# Density of states near the Fermi level, mean nearest-neighbour distance and formation energy across crystals of space group C2/m that contain gold

For 12 crystals of space group C2/m that contain gold, the density of states near the Fermi level, mean nearest-neighbour distance and formation energy were calculated with PBE using VASP, and the results are collected below.

\begin{tabular}{lrrr}
\hline
crystal & DOS within 0.2 eV of the Fermi level (states/eV per atom) & mean nearest-neighbour distance (Å) & formation energy (eV/atom) \\
\hline
Ca6InAu & 1.02 & 3.16 & -0.28 \\
InAuS2 & 0.29 & 2.60 & -0.18 \\
Hf4CuAu & 0.49 & 2.90 & -0.30 \\
GaAuS2 & 0.29 & 2.51 & -0.16 \\
AlAuS2 & 0.14 & 2.46 & -0.44 \\
Al5Cu4Au & 0.22 & 2.50 & -0.25 \\
GaAuSe2 & 0.43 & 2.67 & -0.17 \\
Li2Au3Sn & 0.28 & 2.80 & -0.42 \\
MgAu2SnSe4 & 0.36 & 2.68 & -0.35 \\
Ca6MgAu & 1.16 & 3.18 & -0.17 \\
In2Au3Sb & 0.39 & 2.92 & -0.05 \\
Au3Pd & 0.35 & 2.86 & -0.07 \\
\hline
\end{tabular}

As a rule, the mean nearest-neighbour distance and the density of states near the Fermi level go up together here, though not in every case. It does not hold for Au3Pd and GaAuSe2. Here the crystal with the larger mean nearest-neighbour distance, Au3Pd (2.86 Å against 2.67 Å), is also the one whose density of states near the Fermi level is lower (0.35 states/eV per atom against 0.43 states/eV per atom). In the series AlAuS2 2.46 Å, GaAuS2 2.51 Å, InAuS2 2.60 Å, only one element changes, moving down its group, and the mean nearest-neighbour distance goes up at every step.